Computed surface energy, work function and density of states near the Fermi level across films with (100) faces

This table collects calculated surface energy, work function and density of states near the Fermi level for 11 films with (100) faces, obtained with r2SCAN in the unnamed plane-wave code.

| crystal | crystal structure | film | surface energy (J/m²) | work function (eV) | DOS within 0.2 eV of the Fermi level (states/eV per atom) |
|---|---|---|---|---|---|
| NiRu2Si6(100) | Immm | 7.7 Å | 1.421 | 4.95 | 0.367 |
| NiCu5(100) | C2/m | 12.2 Å | 1.614 | 4.88 | 0.456 |
| TaPd8(100) | I4/mmm | 16.5 Å | 1.946 | 4.66 | 0.798 |
| NiPdSiGe(100) | Pmn2_1 | 6.7 Å | 1.413 | 4.60 | 0.398 |
| ZrTaIr2Si2(100) | Pmn2_1 | 7.8 Å | 2.788 | 4.57 | 0.620 |
| YNi2B2C(100) | I4/mmm | 3.5 Å | 2.303 | 4.26 | 0.500 |
| AlCu(100) | C2/m | 6.0 Å | 1.581 | 4.24 | 0.401 |
| CaCo2Si2(100) | I4/mmm | 11.5 Å | 2.000 | 4.08 | 0.557 |
| Ta8Pt(100) | I4/mmm | 14.4 Å | 3.349 | 3.96 | 0.871 |
| Nb8In(100) | I4/mmm | 14.7 Å | 2.605 | 3.86 | 1.089 |
| ThBiSe(100) | P4/nmm | 10.8 Å | 0.524 | 3.85 | 0.472 |

Of all entries, Ta8Pt(100) has the highest surface energy, 3.349 J/m², and ThBiSe(100) the lowest, 0.524 J/m². The density of states near the Fermi level generally follows the surface energy: a higher surface energy mostly comes with a higher density of states near the Fermi level. Against this tendency, NiRu2Si6(100) combines a higher surface energy than ThBiSe(100) (1.421 J/m² against 0.524 J/m²) with a density of states near the Fermi level that is lower (0.367 states/eV per atom against 0.472 states/eV per atom). Averaged over the 3 crystals that contain tantalum, the surface energy is 2.694 J/m², compared with 1.683 J/m² for the rest.